# Table: band gaps of crystals that contain caesium

I've put the band gaps of 11 crystals that contain caesium into the table below. The figures come from LAK calculations run in VASP 6.6.1. I should mention that the crystal structures were relaxed beforehand with PBEsol, not with the method used here. The mean atomic masses come straight from the chemical formulae rather than from the calculations.

```
crystal           structure  band gap (eV)  mean atomic mass (u)
CsPbF3     cubic perovskite            3.2                  79.4
CsPbBr3                Amm2            2.4                 116.0
CsPbI3     cubic perovskite            1.8                 144.2
Cs2GeSnI6             Fm-3m            0.3                 121.9
CsMoO3     cubic perovskite            0.0                  55.4
CsPbBr3    cubic perovskite            2.2                 116.0
CsPbCl3    cubic perovskite            2.6                  89.3
Cs3KBr4               Pm-3m            4.7                  94.7
Cs3I2Br              P4/mmm            4.5                 122.1
CsCu2Cl3               Cmcm            2.5                  61.1
CsMoF3     cubic perovskite            0.0                  57.2
```

Comparing mean atomic mass with band gap across these crystals, I find no recognisable pattern.